**Phonon-limited resistivity at 300 K and electron mean free path at 300 K for crystals of two elements**

The data cover 17 crystals of two elements. Their phonon-limited resistivity at 300 K and electron mean free path at 300 K were computed in the unnamed plane-wave code at the PBEsol level. Unlike the other columns, the mean atomic mass is fixed by the formula.

```
crystal    structure  resistivity from phonons at 300 K (μΩ cm)  electron mean free path at 300 K (nm)  mean atomic mass (u)
LaAl2    cubic Laves                                      50.96                                    4.1                    64
AgPt        I4_1/amd                                      12.02                                   13.5                   151
InSe       rock salt                                      38.09                                    2.9                    97
IrRu           P-3m1                                       8.12                                    7.2                   147
TiN        rock salt                                      14.23                                    4.3                    31
MgCu2         P6/mmm                                       5.60                                   13.9                    50
AgRh3         P4/mmm                                       7.08                                    9.6                   104
Ti2N           P-31m                                      89.47                                    2.3                    37
Ni2Si          P-62m                                      12.92                                   12.8                    48
YMg        CsCl type                                      46.80                                    2.7                    57
AlNi          P4/mmm                                       5.55                                   18.1                    43
Ti6C5           C2/m                                      15.69                                   12.2                    32
Rh3Mo       P6_3/mmc                                      17.57                                    6.9                   101
TiMo2      CdI2 type                                      14.60                                    5.2                    80
Ag3Au         I4/mmm                                       2.16                                   43.6                   130
Pt3Mo         I4/mmm                                      13.70                                    6.8                   170
In2Ir         I4/mcm                                      17.63                                    6.6                   141
```

- Crystals with a longer electron mean free path at 300 K mostly have a lower phonon-limited resistivity at 300 K. This is a tendency, and exceptions occur.
- Ti6C5 and Pt3Mo go against this tendency. Ti6C5 has the longer electron mean free path at 300 K of the two (12.2 nm against 6.8 nm). Yet its phonon-limited resistivity at 300 K is higher (15.69 μΩ cm against 13.70 μΩ cm).
- The phonon-limited resistivity at 300 K ranges from 2.16 μΩ cm for Ag3Au to 89.47 μΩ cm for Ti2N.